A table of change in volume per atom, distance to the site's neighbours and maximum gap near the Fermi level for point defects in crystals that contain gallium

Below are 10 point defects in crystals that contain gallium. For each one the table gives the change in volume per atom, distance to the site's neighbours and maximum gap near the Fermi level, as calculated with r2SCAN+rVV10 in the unnamed plane-wave code.

```json
[
  {"crystal": "LuYGa2O6", "crystal structure": "Imm2", "defect": "16.7% Cl", "change in volume (%)": 22.632, "mean distance to neighbours (Å)": 2.60, "max. gap near the Fermi level (eV)": 2.7},
  {"crystal": "LaGaO3", "crystal structure": "R-3c", "defect": "Pb-doped, cell of 40 atoms", "change in volume (%)": 4.609, "mean distance to neighbours (Å)": 2.22, "max. gap near the Fermi level (eV)": 2.3},
  {"crystal": "Mg2Al3GaO8", "crystal structure": "R-3m", "defect": "Ge-doped, cell of 28 atoms", "change in volume (%)": 2.902, "mean distance to neighbours (Å)": 2.05, "max. gap near the Fermi level (eV)": 3.6},
  {"crystal": "Zn2GaAgSe4", "crystal structure": "I-42m", "defect": "Sn-doped, cell of 32 atoms", "change in volume (%)": 2.434, "mean distance to neighbours (Å)": 2.68, "max. gap near the Fermi level (eV)": 0.9},
  {"crystal": "Ga3InTeSe3", "crystal structure": "P3m1", "defect": "Sn-doped, cell of 32 atoms", "change in volume (%)": 1.401, "mean distance to neighbours (Å)": 2.65, "max. gap near the Fermi level (eV)": 0.5},
  {"crystal": "GaSb", "crystal structure": "zinc blende", "defect": "Al-doped, cell of 54 atoms", "change in volume (%)": 0.110, "mean distance to neighbours (Å)": 2.66, "max. gap near the Fermi level (eV)": 0.5},
  {"crystal": "Ga2Te5", "crystal structure": "I4/m", "defect": "Al-doped, cell of 56 atoms", "change in volume (%)": 0.097, "mean distance to neighbours (Å)": 2.64, "max. gap near the Fermi level (eV)": 1.2},
  {"crystal": "GaS", "crystal structure": "P6_3/mmc", "defect": "Si-doped, cell of 32 atoms", "change in volume (%)": -0.705, "mean distance to neighbours (Å)": 2.26, "max. gap near the Fermi level (eV)": 1.6},
  {"crystal": "Ga3Se2S", "crystal structure": "P3m1", "defect": "As-doped, cell of 36 atoms", "change in volume (%)": -0.816, "mean distance to neighbours (Å)": 2.38, "max. gap near the Fermi level (eV)": 0.8},
  {"crystal": "Ca2Ga2O5", "crystal structure": "Ima2", "defect": "Al-doped, cell of 36 atoms", "change in volume (%)": -1.054, "mean distance to neighbours (Å)": 1.93, "max. gap near the Fermi level (eV)": 3.2}
]
```

The largest distance to the site's neighbours in the table belongs to Sn-doped Zn2GaAgSe4 (2.68 Å). The smallest distance to the site's neighbours belongs to Al-doped Ca2Ga2O5 (1.93 Å). In most cases, the crystals with a larger maximum gap near the Fermi level show a smaller distance to the site's neighbours. Exceptions exist. Take LuYGa2O6 with 16.7% Cl: its maximum gap near the Fermi level, 2.7 eV, is larger than that of Si-doped GaS, 1.6 eV. Yet its distance to the site's neighbours, 2.60 Å, is larger than that of Si-doped GaS, 2.26 Å. On average, the distance to the site's neighbours is 2.20 Å for the 4 crystals that contain oxygen, and 2.54 Å for the others.